# Densities of states near the Fermi level for a set of crystals that contain fluorine

This table gives calculated values of densities of states near the Fermi level for 11 crystals that contain fluorine. The calculations were done with LDA in FLEUR MaX-R8.1. Note for beginners: the structures were not relaxed with the same method. That step was done beforehand with PBEsol. The mean atomic mass is included for comparison. It follows from the formula rather than from the calculations.

```
crystal	structure	mean atomic mass (u)	DOS within 0.2 eV of the Fermi level (states/eV per atom)
KCoF3	cubic perovskite	31.01	0.903
NiHgF3	cubic perovskite	63.26	0.726
VF2	fluorite	29.65	0.660
CeTl3F6	Fm-3m	86.72	0.623
NbPF	Cmmm	47.63	0.459
TaPF	Cmmm	76.97	0.420
MgHgF3	cubic perovskite	56.38	0.414
Ti2BrNF2	Pmmm	37.94	0.394
Ti2INF2	Pmmm	45.77	0.383
BeHgF3	cubic perovskite	53.32	0.335
In2AsF	P4/nmm	80.89	0.326
```

If you compare the mean atomic mass with the density of states near the Fermi level, you will not find any clear pattern here. The density of states near the Fermi level ranges from 0.326 states/eV per atom for In2AsF up to 0.903 states/eV per atom for KCoF3.